The band gap on the k-point mesh and net spin moment per atom outside the frozen 4f shells of 6 crystals that contain neodymium were calculated with PBE+U in VASP, and the results are collected in the following table. A gap below 0.1 eV counts as zero.

\begin{tabular}{lrrr}
\hline
crystal & structure & gap on the k-point mesh (eV) & net moment per atom, without frozen 4f (μB) \\
\hline
Nd2EuFeGe2 & Pnma & 0.00 & 0.9 \\
NdHoNi2O6 & P4/mmm & 0.00 & 0.2 \\
Sr3NdMn2O8 & Amm2 & 0.00 & 0.5 \\
BaNdFe2O5 & Pmma & 1.25 & 0.1 \\
Nd2MnGaO6 & P2\_1/c & 1.28 & 0.4 \\
LaNd3Cr4O12 & Pm & 3.07 & 0.0 \\
\hline
\end{tabular}

If we order the crystals by net spin moment per atom outside the frozen 4f shells, the band gap on the k-point mesh mostly decreases along the list, so a larger net spin moment per atom outside the frozen 4f shells tends to come with a smaller band gap on the k-point mesh. A case that runs against it is Nd2MnGaO6, whose net spin moment per atom outside the frozen 4f shells of 0.4 μB exceeds the 0.2 μB of NdHoNi2O6, while its band gap on the k-point mesh of 1.28 eV is larger than the value for NdHoNi2O6, 0.00 eV.

It should be kept in mind that such calculations cannot tell us whether every one of these crystals can be made. Some are known only on paper.